Data on films that contain zinc: density of states near the Fermi level, mean nearest-neighbour distance and surface energy

Each of the 13 films that contain zinc below appears with its density of states near the Fermi level, mean nearest-neighbour distance and surface energy, computed with PBEsol in VASP.

| crystal | crystal structure | film | DOS within 0.2 eV of the Fermi level (states/eV per atom) | mean nearest-neighbour distance (Å) | surface energy (J/m²) |
|---|---|---|---|---|---|
| TiZn3(111) | Cu3Au type | 11.1 Å | 0.83 | 2.68 | 1.634 |
| ZnAlPd(110) | half-Heusler | 10.4 Å | 0.42 | 2.50 | 1.196 |
| ZnCdNF(11-20) | P3m1 | 8.5 Å | 0.17 | 2.04 | 0.666 |
| ZrHfZn(110) | I4mm | 6.8 Å | 1.02 | 2.78 | 1.875 |
| Zn2Al3(010) | Immm | 21.3 Å | 0.36 | 2.76 | 1.054 |
| LaZnNi(10-10) | P-62m | 12.3 Å | 0.80 | 2.66 | 1.302 |
| ZnNiSn2(10-10) | P-3m1 | 14.4 Å | 0.44 | 2.53 | 0.963 |
| LiZn(110) | CsCl type | 10.7 Å | 0.37 | 2.60 | 0.778 |
| ZnAl2(10-10) | CdI2 type | 7.3 Å | 0.43 | 2.66 | 0.999 |
| ZnAlPd4(100) | Pmn2_1 | 6.1 Å | 0.44 | 2.52 | 1.753 |
| Mg2ZnNiSn2(11-20) | R3m | 6.5 Å | 0.50 | 2.60 | 0.991 |
| ZnRu2Si(110) | P4/mmm | 6.2 Å | 1.04 | 2.48 | 2.190 |
| LiZn3(0001) | P6_3/mmc | 6.4 Å | 0.38 | 2.69 | 0.976 |

Crystals with a higher density of states near the Fermi level mostly have a higher surface energy as well. This does not hold for ZnNiSn2(10-10) and Zn2Al3(010). The density of states near the Fermi level of ZnNiSn2(10-10) is higher (0.44 states/eV per atom against 0.36 states/eV per atom), while its surface energy is lower (0.963 J/m² against 1.054 J/m²). Of all entries, ZnRu2Si(110) has the highest density of states near the Fermi level (1.04 states/eV per atom) and ZnCdNF(11-20) the lowest (0.17 states/eV per atom).